Calculated net spin moment per atom and formation energy of 9 crystals that contain fluorine are given below. Method: PBE+U. Program: VASP 6.6.1. The column of mean atomic mass follows directly from each formula.

```
crystal             net moment per atom (μB)  mean atomic mass (u)  formation energy (eV/atom)
K2MnFeF6 (P2_1/m)                        0.0                  30.3                      -2.924
CsCoPtF6 (Imma)                          0.3                  55.7                      -2.191
CsHfNiF7 (Cmcm)                          0.2                  50.3                      -3.425
CsNiF3 (P6_3/mmc)                        0.4                  49.7                      -2.638
Li3Fe3OF7 (Cc)                           0.0                  24.1                      -2.660
SrVFeF10 (Pc)                            0.0                  29.6                      -3.014
Cs2HfNi3F12 (R-3m)                       0.1                  47.1                      -3.042
NaLiFeF5 (P-1)                           0.0                  22.6                      -2.928
Cs4Fe3CoF12 (R-3m)                       0.5                  49.3                      -2.728
```

- In most cases, the higher the mean atomic mass, the larger the net spin moment per atom.
- One exception: CsCoPtF6, with mean atomic mass 55.7 u, has a net spin moment per atom of 0.3 μB, while Cs4Fe3CoF12, with mean atomic mass 49.3 u, has 0.5 μB. So CsCoPtF6 has the higher mean atomic mass but its net spin moment per atom is smaller.
- The 5 crystals that contain caesium have a mean net spin moment per atom of 0.3 μB, the others one of 0.0 μB.